**Crystals of space group C2: band gap and density**

For each of 15 crystals of space group C2 the table gives band gap and density from PBEsol calculations run in VASP 6.6.1.

```json
[
  {"crystal": "Nb2VCN2", "band gap (eV)": 0.000, "density (g/cm³)": 7.551},
  {"crystal": "MnCrP8", "band gap (eV)": 0.000, "density (g/cm³)": 4.049},
  {"crystal": "NiSi", "band gap (eV)": 0.000, "density (g/cm³)": 6.442},
  {"crystal": "MgGa2Se2S2", "band gap (eV)": 2.216, "density (g/cm³)": 3.931},
  {"crystal": "MgGe3O7", "band gap (eV)": 2.797, "density (g/cm³)": 4.788},
  {"crystal": "Sn2CO6", "band gap (eV)": 1.215, "density (g/cm³)": 5.410},
  {"crystal": "TiTaSi3Ge", "band gap (eV)": 0.000, "density (g/cm³)": 7.387},
  {"crystal": "Si2GeS6", "band gap (eV)": 1.773, "density (g/cm³)": 2.754},
  {"crystal": "LaYSi2O7", "band gap (eV)": 4.755, "density (g/cm³)": 4.383},
  {"crystal": "V2ZnO6", "band gap (eV)": 2.515, "density (g/cm³)": 3.772},
  {"crystal": "Ni3Sb2PBr", "band gap (eV)": 0.000, "density (g/cm³)": 7.344},
  {"crystal": "ZnHg2Te3", "band gap (eV)": 0.273, "density (g/cm³)": 8.251},
  {"crystal": "Ti2WSi2Ge4", "band gap (eV)": 0.000, "density (g/cm³)": 7.880},
  {"crystal": "Al2Ga4SbAs4P", "band gap (eV)": 0.566, "density (g/cm³)": 4.678},
  {"crystal": "Na3LiV4O12", "band gap (eV)": 3.085, "density (g/cm³)": 2.937}
]
```

On the whole, the band gap is smaller for crystals whose density is higher. The tendency fails for LaYSi2O7 compared with Si2GeS6. Its density is higher (4.383 g/cm³ against 2.754 g/cm³), but its band gap is larger (4.755 eV against 1.773 eV).

A further exception is Sn2CO6 compared with MnCrP8. The density of Sn2CO6 (5.410 g/cm³) is higher than that of MnCrP8 (4.049 g/cm³), but its band gap (1.215 eV) is larger than that of MnCrP8 (0.000 eV). If the table is split, the 5 crystals that contain oxygen come to a mean band gap of 2.873 eV, the rest to 0.483 eV.